### Change in volume per atom and density of states near the Fermi level across point defects in crystals that contain titanium

For 12 point defects in crystals that contain titanium, the change in volume per atom and density of states near the Fermi level below were calculated with PBEsol in the unnamed code.

```
crystal	crystal structure	defect	change in volume (%)	DOS within 0.4 eV of the Fermi level (states/eV per atom)
TiAl3	Cu3Au type	Sn-doped, cell of 32 atoms	1.526	0.58
TiAl	P4/mmm	6.25% Zr	1.233	0.87
Ti3In	P6_3/mmc	Hf-doped, cell of 24 atoms	1.187	1.23
TiTaSi4	F222	Sc-doped, cell of 36 atoms	1.007	0.26
TiW	Cmmm	Sc-doped, cell of 32 atoms	0.757	1.23
TiMo2SiC4	P3m1	8.33% Ta	0.425	0.48
TiNiSi2	Pmmm	12.5% Ta, +1.5% biaxial strain in the (010) plane	0.392	0.51
Ti2TaCo3	Cm	25% Nb	-0.014	1.01
Ti5Al2C3	R-3m	11.1% N	-0.595	0.35
ZrTi2Ga4	I4/mmm	Nb-doped, cell of 28 atoms	-1.038	0.64
Ti	hcp	5.56% Ga	-1.169	1.22
Ti5Ge3O	P6_3/mcm	Mn-doped, cell of 36 atoms	-1.282	0.60
```

The change in volume per atom ranges from −1.282 % for Mn-doped Ti5Ge3O to 1.526 % for Sn-doped TiAl3. Across these entries, change in volume per atom and density of states near the Fermi level vary without a clear connection.